Computed Fermi velocity and density of states near the Fermi level of selected crystals of space group P4/mmm that contain oxygen

Values of Fermi velocity and density of states near the Fermi level were computed with r2SCAN in VASP for 8 crystals of space group P4/mmm that contain oxygen. They are listed below. The mean atomic mass depends only on the formula and is therefore not a calculated result.

| crystal | mean Fermi velocity (×10⁵ m/s) | DOS within 0.2 eV of the Fermi level (states/eV per atom) | mean atomic mass (u) |
|---|---|---|---|
| NaLiO2 | 1.19 | 1.99 | 15.48 |
| NaCdO2 | 1.99 | 0.95 | 41.85 |
| CaNiO2 | 2.47 | 0.48 | 32.69 |
| CdPdO2 | 3.44 | 0.35 | 62.71 |
| InPbO2 | 5.29 | 0.28 | 88.50 |
| SrCrO2 | 1.44 | 0.22 | 42.90 |
| LiHgO | 9.40 | 0.19 | 74.51 |
| CaMnO2 | 5.36 | 0.19 | 31.75 |

A higher Fermi velocity usually goes together with a lower density of states near the Fermi level in this table. This does not hold for CaNiO2 and SrCrO2: CaNiO2 has the higher Fermi velocity of the two, 2.47 ×10⁵ m/s compared with 1.44 ×10⁵ m/s, while its density of states near the Fermi level of 0.48 states/eV per atom is higher than the 0.22 states/eV per atom of SrCrO2.